I ran PET-MAD-S 1.6 calculations in UPET for 19 crystals that contain tantalum, and the table below gives the maximum zone-centre phonon frequency without LO shift, transverse speed of sound and volume per atom that came out of them.

```
crystal              max. phonon at Γ, no LO shift (cm⁻¹)  transverse speed of sound (km/s)  volume per atom (Å³)
TaVCN (Cm)                                            654                             4.225                 10.09
TaWMoN3 (Amm2)                                        542                             3.198                 10.33
Ta2WCN2 (P3m1)                                        730                             3.699                 10.75
Ti2Ta3C5 (I4/mmm)                                     641                             3.901                 10.77
HfTaNb2N4 (P-6m2)                                     687                             4.001                 10.84
Ta2Nb2CN3 (Cmmm)                                      757                             3.380                 10.94
Ta6NbC7 (R-3m)                                        618                             3.196                 11.13
TaNbN2 (C2)                                           706                             3.967                 11.47
Ta2NbN3 (P-6)                                         689                             3.747                 11.50
ZrTaB2 (R-3m)                                         562                             3.625                 13.44
Ta6CN2 (P312)                                         647                             2.814                 13.45
TaNbB2 (P-6m2)                                        586                             3.401                 14.68
ZrTi2TaSi8 (Amm2)                                     461                             4.145                 14.85
Ta2NbRu4W (P4mm)                                      208                             1.834                 15.56
Ta3NbRu4 (I4/mmm)                                     212                             1.916                 15.82
TaW2Mo2 (Cm)                                          228                             2.573                 16.21
TaNbSiGe (Pmmm)                                       345                             2.562                 16.40
Ta2NbWS8 (P2/m)                                       449                             3.198                 19.03
Ta4AlTe4Se4 (F-43m)                                   323                             1.471                 25.69
```

The maximum zone-centre phonon frequency without LO shift follows the transverse speed of sound fairly well, in the sense that crystals whose transverse speed of sound is higher mostly have a higher maximum zone-centre phonon frequency without LO shift too. ZrTi2TaSi8 and Ta2Nb2CN3 go against the trend. With a transverse speed of sound of 4.145 km/s, ZrTi2TaSi8 lies above Ta2Nb2CN3 at 3.380 km/s, while its maximum zone-centre phonon frequency without LO shift is lower, at 461 cm⁻¹ against 757 cm⁻¹. TaVCN comes out with the highest transverse speed of sound in the table (4.225 km/s), and Ta4AlTe4Se4 with the lowest transverse speed of sound (1.471 km/s). Averaged over the 8 crystals that contain nitrogen, the transverse speed of sound is 3.629 km/s, compared with 2.893 km/s for the rest.